**Calculated longitudinal speed of sound, elastic constant C12, elastic constant C13 and density of crystals of space group R-3 that contain oxygen**

The table below lists the longitudinal speed of sound, elastic constant C12, elastic constant C13 and density of 15 crystals of space group R-3 that contain oxygen, as calculated with PBEsol in Quantum ESPRESSO.

| crystal | longitudinal speed of sound (km/s) | C12 (GPa) | C13 (GPa) | density (g/cm³) |
|---|---|---|---|---|
| Y2ScAlO6 | 7.15 | 140 | 61 | 5.11 |
| MgSiO3 | 9.84 | 146 | 78 | 3.77 |
| MgHfB2O6 | 6.82 | 99 | 83 | 5.44 |
| ScAlGa2O6 | 7.96 | 146 | 86 | 4.98 |
| ZrCdO3 | 5.74 | 157 | 95 | 6.35 |
| ZnGeO3 | 6.47 | 162 | 102 | 6.23 |
| YScO3 | 7.39 | 146 | 104 | 4.71 |
| CdTiO3 | 6.33 | 157 | 108 | 5.92 |
| TiZnO3 | 7.17 | 175 | 116 | 5.23 |
| GeSn3O8 | 7.10 | 161 | 119 | 7.31 |
| GaInO3 | 6.47 | 162 | 120 | 6.94 |
| Li2SbPO6 | 8.27 | 64 | 132 | 4.93 |
| Hf3GeO8 | 6.40 | 202 | 151 | 9.64 |
| ZrCu2WO6 | 6.23 | 205 | 171 | 7.42 |
| Si3GeO8 | 10.58 | 159 | 209 | 5.16 |

- The density ranges from 3.77 g/cm³ for MgSiO3 to 9.64 g/cm³ for Hf3GeO8.
- A tendency can be seen in the table: where the longitudinal speed of sound is higher, the density is usually lower.
- An exception to this is found in GeSn3O8 and CdTiO3. The longitudinal speed of sound of GeSn3O8 is higher (7.10 km/s against 6.33 km/s), yet its density is higher, at 7.31 g/cm³ compared with 5.92 g/cm³.
- The same is observed for Si3GeO8 relative to YScO3: with 10.58 km/s against 7.39 km/s, the longitudinal speed of sound of Si3GeO8 is higher, and yet its density is higher, at 5.16 g/cm³ compared with 4.71 g/cm³.
- Averaged over the 4 crystals that contain germanium, the density comes to 7.08 g/cm³, against 5.53 g/cm³ for the crystals that do not.
- A similar longitudinal speed of sound does not guarantee a similar density. For GaInO3 and Hf3GeO8, the longitudinal speed of sound is 6.47 km/s and 6.40 km/s, but the density is 6.94 g/cm³ and 9.64 g/cm³.